Band gaps of crystals that contain fluorine

The table lists the band gaps of 8 crystals that contain fluorine, calculated with G0W0@PBE in VASP. Before these calculations, the structures were relaxed with PBEsol. The mean atomic mass is not a calculated result. It follows from the formula.

| crystal | band gap (eV) | mean atomic mass (u) |
|---|---|---|
| PbClF (P4/nmm) | 4.8 | 87.2 |
| Cs2GaAgF6 (Fm-3m) | 5.6 | 55.7 |
| LiAuF6 (R-3) | 5.5 | 39.7 |
| SrCaF4 (R-3m) | 10.3 | 33.9 |
| K2SiF6 (Fm-3m) | 11.9 | 24.5 |
| NaPF6 (Fm-3m) | 12.3 | 21.0 |
| KBe2BO3F2 (R32) | 9.3 | 17.1 |
| LiHF2 (R-3m) | 12.7 | 11.5 |

In most cases, a crystal whose mean atomic mass is higher has a smaller band gap. K2SiF6 and KBe2BO3F2 run against this tendency. K2SiF6 has the higher mean atomic mass, 24.5 u against 17.1 u, but its band gap, 11.9 eV, is larger than the 9.3 eV of KBe2BO3F2. The band gap ranges from 4.8 eV for PbClF to 12.7 eV for LiHF2.